## Ionisation energy and electron affinity of films with (11-20) faces, calculated values

Here are the calculated ionisation energy and electron affinity for 9 films with (11-20) faces, obtained with revPBE in GPAW. These values rest on structures relaxed with PBE.

<table>
<tr><th>crystal</th><th>crystal structure</th><th>film</th><th>ionisation energy (eV)</th><th>electron affinity (eV)</th></tr>
<tr><td>CdS(11-20)</td><td>wurtzite</td><td>4.2 Å</td><td>6.09</td><td>3.52</td></tr>
<tr><td>FeCuSeO(11-20)</td><td>P3m1</td><td>5.2 Å</td><td>4.72</td><td>4.61</td></tr>
<tr><td>AlGaAsN(11-20)</td><td>R3m</td><td>7.1 Å</td><td>4.67</td><td>3.84</td></tr>
<tr><td>YAuS2(11-20)</td><td>P3m1</td><td>11.0 Å</td><td>3.99</td><td>3.25</td></tr>
<tr><td>AlGaInP3(11-20)</td><td>P3m1</td><td>8.0 Å</td><td>5.42</td><td>3.94</td></tr>
<tr><td>CaClF(11-20)</td><td>P6_3/mmc</td><td>7.8 Å</td><td>6.94</td><td>1.54</td></tr>
<tr><td>BN(11-20)</td><td>wurtzite</td><td>3.8 Å</td><td>6.08</td><td>3.85</td></tr>
<tr><td>GaInSbAs(11-20)</td><td>P3m1</td><td>8.7 Å</td><td>4.82</td><td>3.82</td></tr>
<tr><td>AlInSbP(11-20)</td><td>R3m</td><td>4.3 Å</td><td>5.28</td><td>3.59</td></tr>
</table>

The ionisation energy is highest for CaClF(11-20) (6.94 eV) and lowest for YAuS2(11-20) (3.99 eV). Sorting by ionisation energy does not sort the electron affinity in any recognizable way.